# Calculated minimum direct gaps of crystals that contain nitrogen

For 16 crystals that contain nitrogen, the minimum direct gaps listed here were calculated with HSE06, using VASP 6.6.1. Prior to the calculations, PBE was used to relax the crystal structures. As for the mean atomic mass, it follows from the formula and involves no calculation.

```
crystal            mean atomic mass (u)  minimum direct gap (eV)
Si3N4 (P6_3/m)                    20.04                    5.928
AlGaBN3 (P3m1)                    24.92                    4.563
Al3InN4 (P-43m)                   31.47                    3.611
Si2Ge3SnN8 (Pm)                   36.06                    3.455
La4N2O3 (Pnnm)                    70.18                    3.303
MgZrN2 (R-3m)                     35.89                    3.199
NaGeN (P6_3mc)                    36.54                    2.774
YAl3N4 (Pm-3m)                    28.23                    2.673
Sc8AlInN10 (R-3m)                 32.08                    2.366
ScBe2N2Cl (P-6m2)                 21.07                    2.262
Sc8AlBN10 (R-3m)                  26.88                    2.175
Sc3InN4 (Pm-3m)                   38.21                    1.796
Mg2CdN2 (P-3m1)                   37.81                    1.658
B2PN (P-4m2)                      16.65                    1.361
B6As2PN3 (P31m)                   23.97                    0.900
Sc3GaN4 (Pm-3m)                   32.58                    0.473
```

Between Sc3GaN4 and Si3N4 lies the full spread in minimum direct gap, from 0.473 eV to 5.928 eV. Across these crystals, the mean atomic mass does not follow the minimum direct gap in any evident way. Splitting the table, the 5 crystals that contain scandium average 1.814 eV in minimum direct gap, and the rest 3.039 eV.